A table of transverse speed of sound, volume per atom and shear modulus for crystals of space group Pm that contain phosphorus

Below are the transverse speed of sound, volume per atom and shear modulus of 11 crystals of space group Pm that contain phosphorus. They come from GFN1-xTB calculations in tblite. The mean atomic mass is not a calculated result. It follows from the formula.

| crystal | transverse speed of sound (km/s) | mean atomic mass (u) | volume per atom (Å³) | shear modulus (GPa) |
|---|---|---|---|---|
| In8As5P3 | 1.832 | 86.6 | 27.454 | 18 |
| In4AsP3 | 2.153 | 78.4 | 26.944 | 22 |
| Ga3InAs2P2 | 2.585 | 67.0 | 23.608 | 31 |
| AlGa2In3P6 | 2.761 | 58.1 | 23.893 | 31 |
| AlGaIn2P4 | 2.829 | 56.3 | 23.878 | 31 |
| AlGaAsP | 2.975 | 50.7 | 22.205 | 34 |
| Al2Ga2SbP3 | 3.033 | 51.0 | 22.924 | 34 |
| Al2AsP | 3.278 | 40.0 | 21.442 | 33 |
| Al3BAs2P2 | 3.333 | 37.9 | 18.951 | 37 |
| Al4AsP2N | 3.346 | 32.4 | 19.192 | 31 |
| Al4GaInB2P8 | 3.623 | 35.1 | 19.577 | 39 |

The transverse speed of sound ranges from 1.832 km/s for In8As5P3 to 3.623 km/s for Al4GaInB2P8. In most cases, a higher mean atomic mass goes with a lower transverse speed of sound. An exception is Al2Ga2SbP3. Its mean atomic mass of 51.0 u is higher than the 50.7 u of AlGaAsP. Its transverse speed of sound of 3.033 km/s is higher than the 2.975 km/s of AlGaAsP. On average, the transverse speed of sound is 3.147 km/s for the 8 crystals that contain aluminium. For the rest, it is 2.190 km/s.